### Crystals of space group P2/m compared by volume per atom, transverse speed of sound, shear modulus and Poisson's ratio

For 9 crystals of space group P2/m, the following table gives the volume per atom, transverse speed of sound, shear modulus and Poisson's ratio. All values were calculated with PET-OMat-S, using UPET.

| crystal | volume per atom (Å³) | transverse speed of sound (km/s) | shear modulus (GPa) | Poisson's ratio |
|---|---|---|---|---|
| SrEuMg4Sb4 | 30.31 | 2.38 | 25.5 | 0.22 |
| Al8CoNi4Rh | 13.46 | 4.02 | 87.4 | 0.24 |
| PdSnTe2S2 | 25.39 | 1.64 | 16.1 | 0.27 |
| Sr3Mg3N4 | 18.66 | 3.15 | 34.6 | 0.28 |
| TiTa2VO8 | 11.70 | 3.42 | 81.4 | 0.30 |
| CoNiPd2 | 13.31 | 2.68 | 74.0 | 0.30 |
| In6CoCu2Pd3 | 19.80 | 2.10 | 36.6 | 0.32 |
| Co2Cu | 11.20 | 2.83 | 71.7 | 0.32 |
| CoNi2RuSi8 | 13.69 | 2.80 | 39.6 | 0.38 |

By and large, the shear modulus falls as the volume per atom rises in this table, so that a larger volume per atom usually means a lower shear modulus. An exception is Al8CoNi4Rh: its volume per atom is larger than that of Co2Cu (13.46 Å³ against 11.20 Å³), yet its shear modulus is higher (87.4 GPa against 71.7 GPa). Although Al8CoNi4Rh and CoNi2RuSi8 are almost alike in volume per atom (13.46 Å³ against 13.69 Å³), they are clearly apart in shear modulus, with 87.4 GPa and 39.6 GPa. It should be borne in mind that such calculations say nothing about whether each of these crystals can be prepared. Some are known only on paper.